### Results for films with (010) faces, work function, density of states near the Fermi level and mean nearest-neighbour distance

Below you'll find work function, density of states near the Fermi level and mean nearest-neighbour distance of 11 films with (010) faces, as calculated with PBEsol in the unnamed code.

| crystal | crystal structure | film | work function (eV) | DOS within 0.2 eV of the Fermi level (states/eV per atom) | mean nearest-neighbour distance (Å) |
|---|---|---|---|---|---|
| ZrTi2Si3(010) | – | 12 Å, Zr at the surface | 3.27 | 0.7 | 2.6290 |
| Hf3P2(010) | Pnma | 7.1 Å | 3.83 | 0.7 | 2.5748 |
| Lu2AlGaB8(010) | Amm2 | 4.6 Å | 4.12 | 0.4 | 1.9409 |
| Al2CuRh(010) | C2/m | 8.6 Å | 4.32 | 0.5 | 2.5027 |
| TiNbSi4(010) | Amm2 | 7.0 Å | 4.61 | 0.5 | 2.4660 |
| RhIr3(010) | C2/m | 6.8 Å | 4.79 | 1.6 | 2.5797 |
| Ni2Pd4Si3(010) | Amm2 | 15.9 Å | 4.80 | 0.3 | 2.3455 |
| TaW(010) | P2/m | 20.4 Å | 4.82 | 0.8 | 2.7210 |
| Ti3Ta2Mo5(010) | – | 12 Å, Ta at the surface | 4.83 | 1.1 | 2.6799 |
| Ni2AsP(010) | C2/m | 7.0 Å | 4.91 | 0.5 | 2.2124 |
| CoPt2Rh(010) | C2/m | 4.0 Å | 5.04 | 1.6 | 2.5174 |

Mostly, the crystals with a higher density of states near the Fermi level also show a larger mean nearest-neighbour distance. Not every crystal follows the trend. For CoPt2Rh(010) the density of states near the Fermi level is 1.6 states/eV per atom, higher than the 0.7 states/eV per atom of ZrTi2Si3(010), and still its mean nearest-neighbour distance (2.5174 Å) is smaller than that of ZrTi2Si3(010) (2.6290 Å). TaW(010) has the largest mean nearest-neighbour distance here (2.7210 Å), and Lu2AlGaB8(010) the smallest (1.9409 Å).